# Volume per atom and band gap calculated for crystals that contain indium

The following table reports calculated volume per atom and band gap for 8 crystals that contain indium, obtained with PBEsol in VASP.

```
crystal      structure  volume per atom (Å³)  band gap (eV)
In3Au3P2N2        P4mm                18.714            0.0
KInH2S2             Pm                20.137            0.0
KNa2InF6         Fm-3m                18.220            4.5
Sc2InCu3O6        C2/m                13.001            1.8
InCuSi2O6           R3                 9.806            0.3
GaIn3Sb3N         Amm2                27.466            0.0
ScGaIn2N4        P-42m                14.060            1.3
AlGa2InP2N2         Pm                16.284            0.2
```

In general, the band gap decreases as the volume per atom increases, so that a larger volume per atom mostly goes with a smaller band gap. This trend is not without exceptions. KNa2InF6 has a larger volume per atom than InCuSi2O6 (18.220 Å³ against 9.806 Å³), yet its band gap is larger (4.5 eV against 0.3 eV).

Band gaps from PBEsol are generally smaller than measured gaps, and the values here should be read accordingly.